Formation energy, volume per atom, Young's modulus and density for crystals of space group Pm

Calculated formation energy, volume per atom, Young's modulus and density for 12 crystals of space group Pm are given in the table. The calculations used PET-OMat-S as implemented in UPET.

```
crystal        formation energy (eV/atom)  volume per atom (Å³)  Young's modulus (GPa)  density (g/cm³)
Al3In3Co2Ag2                      −0.1206                 18.21                     99             6.92
Be2Ge2AsP3                        −0.1982                 18.44                    129             3.73
Ga6Sb3As2P                        −0.2084                 26.34                     81             5.07
AlGa3BiAs3                        −0.2118                 26.08                     79             5.33
Cu6AsPS8                          −0.2443                 18.02                     86             4.28
Ni2PtRuSi2Ge2                     −0.4077                 14.21                    150             8.98
TaCo4Ni3Si4                       −0.4189                 11.65                    162             8.37
Ti4NiPt3Si8                       −0.5005                 15.35                    124             7.17
Pd3PtSi2Ge2                       −0.5049                 15.92                    129             9.33
Al3Ga3Co2Pt2                      −0.5679                 15.15                    160             8.75
Pt2Ir2Si3Ge                       −0.6382                 15.28                    199            12.65
MgZnCd2S4                         −0.8657                 23.86                     55             3.85
```

As a rule, though not without exceptions, a higher Young's modulus goes together with a smaller volume per atom in this table. One departure from the trend: Be2Ge2AsP3 has a higher Young's modulus than Cu6AsPS8 (129 GPa versus 86 GPa), while its volume per atom is larger (18.44 Å³ versus 18.02 Å³). For the 5 crystals that contain silicon, the Young's modulus averages 153 GPa. The remaining crystals average 98 GPa.